Here we collect the mean nearest-neighbour distance, work function and surface energy of 12 films with (111) faces. Every value was calculated with r2SCAN, using the unnamed plane-wave code.

| crystal | crystal structure | film | mean nearest-neighbour distance (Å) | work function (eV) | surface energy (J/m²) |
|---|---|---|---|---|---|
| CoSi2(111) | fluorite | 9.2 Å | 2.28 | 5.315 | 1.7 |
| TaCo3(111) | Cu3Au type | 6.2 Å | 2.49 | 5.035 | 3.1 |
| Cu(111) | fcc | 10.3 Å | 2.51 | 4.893 | 1.6 |
| Al2Au(111) | antifluorite | 10.4 Å | 2.57 | 4.205 | 1.2 |
| W(111) | bcc | 6.4 Å | 2.63 | 4.092 | 4.0 |
| HfRh3(111) | Cu3Au type | 9.0 Å | 2.68 | 4.598 | 2.3 |
| TiGa3(111) | Cu3Au type | 6.8 Å | 2.73 | 4.505 | 0.7 |
| MnPt3(111) | Cu3Au type | 11.3 Å | 2.73 | 5.143 | 1.8 |
| Al(111) | fcc | 7.0 Å | 2.82 | 3.920 | 0.9 |
| LaPd3(111) | Cu3Au type | 9.8 Å | 2.88 | 3.465 | 1.2 |
| NbCd3(111) | Cu3Au type | 7.3 Å | 2.97 | 4.132 | 1.5 |
| ThTl3(111) | Cu3Au type | 5.5 Å | 3.12 | 3.545 | 0.8 |

A larger work function mostly goes with a smaller mean nearest-neighbour distance in this table, although the trend is not strict. Not all crystals follow this pattern. The work function is larger for MnPt3(111) (5.143 eV) than for Al2Au(111) (4.205 eV), whereas the mean nearest-neighbour distance of MnPt3(111) (2.73 Å) is larger than that of Al2Au(111) (2.57 Å). No crystal here goes above the mean nearest-neighbour distance of ThTl3(111), which is 3.12 Å, or below that of CoSi2(111), which is 2.28 Å.